### Table of basal-plane lattice thermal conductivity at 300 K and volume per atom for crystals of space group P-4m2

All values in the table below are results of calculations with r2SCAN in VASP. They give the basal-plane lattice thermal conductivity at 300 K and volume per atom of 6 crystals of space group P-4m2.

```
crystal     basal-plane lattice thermal conductivity at 300 K (W/(m K))  volume per atom (Å³)
MgZnTe2                                                           13.24                  31.1
BeCdSe2                                                           11.89                  22.5
Be4Te3Se                                                          44.93                  21.3
Al5GaP6                                                           60.78                  20.4
Al2Ga3InN6                                                        94.26                  11.7
GaAlN2                                                           161.57                  10.9
```

The volume per atom and the basal-plane lattice thermal conductivity at 300 K tend to move in opposite directions across the table. The tendency does not hold for MgZnTe2 and BeCdSe2. With a volume per atom of 31.1 Å³, MgZnTe2 exceeds BeCdSe2 (22.5 Å³), but the basal-plane lattice thermal conductivity at 300 K of MgZnTe2, 13.24 W/(m K), is higher than that of BeCdSe2, 11.89 W/(m K). The basal-plane lattice thermal conductivity at 300 K ranges from 11.89 W/(m K) for BeCdSe2 to 161.57 W/(m K) for GaAlN2.